This brief covers 11 films with (110) faces. For each, it gives work function and density of states near the Fermi level. The values come from rev-vdW-DF2 calculations run in CP2K. The structures were relaxed beforehand with PBE.

| crystal | crystal structure | film | work function (eV) | DOS within 0.2 eV of the Fermi level (states/eV per atom) |
|---|---|---|---|---|
| Mg2ZnPd(110) | Heusler | 9.1 Å | 3.979 | 0.502 |
| HfTiSi4(110) | F222 | 8.5 Å | 4.365 | 0.614 |
| ReMoTe2S2(110) | Imm2 | 5.1 Å | 4.751 | 0.414 |
| ZrN(110) | rock salt | 9.7 Å | 3.064 | 0.381 |
| WSiGe(110) | I4mm | 6.9 Å | 4.639 | 0.654 |
| MgAlAg2(110) | Heusler | 4.6 Å | 4.290 | 0.292 |
| PdPt(110) | I4_1/amd | 7.0 Å | 5.108 | 2.026 |
| NaLi2Ga2AgH4(110) | – | 8 Å, Ag at the surface | 3.559 | 0.077 |
| Al2CuIr(110) | Cmme | 4.3 Å | 4.916 | 0.585 |
| LiGa2Pd(110) | Heusler | 8.8 Å | 3.845 | 0.358 |
| TiTa(110) | CsCl type | 9.3 Å | 4.705 | 1.675 |

No crystal here exceeds PdPt(110) in work function, at 5.108 eV. None falls below ZrN(110), at 3.064 eV. Sorting by work function roughly sorts by density of states near the Fermi level too. The crystals with a larger work function mostly show a higher density of states near the Fermi level.

ReMoTe2S2(110) and HfTiSi4(110) form an exception. ReMoTe2S2(110) has a larger work function (4.751 eV against 4.365 eV). Its density of states near the Fermi level is lower all the same (0.414 states/eV per atom against 0.614 states/eV per atom). ReMoTe2S2(110) and TiTa(110) match closely in work function (4.751 eV, 4.705 eV). They part clearly in density of states near the Fermi level (0.414 states/eV per atom, 1.675 states/eV per atom).